**Electron affinity, ionisation energy and band gap of single layers**

Calculated values of the electron affinity, ionisation energy and band gap are reported for 8 single layers. GPAW 26.7.0 was used throughout, with PBE as the method. The atomic positions and cell parameters had been optimized with rVV10 before these calculations were performed.

```
crystal  electron affinity (eV)  ionisation energy (eV)  band gap (eV)
AlN                         2.4                    5.32           2.91
GeS                         3.3                    5.02           1.74
WSe2                        3.6                    5.09           1.50
WTe2                        3.7                    4.68           1.02
MoTe2                       3.8                    4.79           0.99
MoSe2                       3.9                    5.31           1.36
CrSiTe3                     4.4                    5.01           0.58
MnCl3                       6.1                    6.67           0.57
```

- A larger band gap is generally accompanied by a smaller electron affinity, although the trend is not strict.
- A deviation is observed for MoSe2 compared with WTe2. Its band gap is larger (1.36 eV against 1.02 eV), but its electron affinity (3.9 eV) is larger than that of WTe2 (3.7 eV).
- Although CrSiTe3 and MnCl3 have nearly equal values of the band gap, 0.58 eV and 0.57 eV, the electron affinity is 4.4 eV for CrSiTe3 and 6.1 eV for MnCl3.